A look at the maximum gap near the Fermi level and substitution energy of point defects in crystals that contain oxygen

Using Quantum ESPRESSO 7.5 and PBEsol, I worked out the maximum gap near the Fermi level and substitution energy of 16 point defects in crystals that contain oxygen. The results are gathered in the table.

```
crystal     crystal structure                                                               defect  max. gap near the Fermi level (eV)  substitution energy (eV)
GaInCu2O4               P-3m1                                           Ge-doped, cell of 32 atoms                                0.20                     1.665
MgMn2O4                  Fddd                                           Sn-doped, cell of 28 atoms                                0.26                     1.228
BaSnO3       cubic perovskite                                           Ni-doped, cell of 35 atoms                                0.72                     4.398
AlGaIn2O6               P-6m2                                           Pb-doped, cell of 30 atoms                                0.85                     2.578
GeSn3O8                  Pmmm                                           Ga-doped, cell of 24 atoms                                1.00                     1.408
Si2CO2                      –                                    Ga-doped, sheet, cell of 20 atoms                                1.63                     3.132
Al2GaInO6               P-3m1                                           Cd-doped, cell of 40 atoms                                2.07                     7.424
La2O3                   P-3m1  N-doped, +1.5% biaxial strain in the (0001) plane, cell of 30 atoms                                2.42                     5.221
ZrTi3O8                    Pm                                            V-doped, cell of 24 atoms                                2.67                     2.370
LiNbZnO4               P4_122                                           Ti-doped, cell of 28 atoms                                2.92                     1.482
SrLaAlO4                 I4mm                                           Br-doped, cell of 35 atoms                                2.94                     5.104
ScZnAlO4                  R3m                                           Ga-doped, cell of 28 atoms                                3.10                     0.907
SiGeO4                 C222_1                                           Bi-doped, cell of 24 atoms                                3.18                     3.541
BaAl2Sb2O7                R32                                           Ga-doped, cell of 48 atoms                                3.25                     2.897
NaHO                     Pbcm                                           Li-doped, cell of 24 atoms                                3.47                    −0.351
SiO2                   P3_121                                            B-doped, cell of 27 atoms                                5.52                     4.192
```

Cd-doped Al2GaInO6 has the highest substitution energy here (7.424 eV), while Li-doped NaHO sits at the other end with −0.351 eV. Here the substitution energy and the maximum gap near the Fermi level appear to go their own ways. I treat the defects as neutral and quote their energies for atoms exchanged with the pure elements.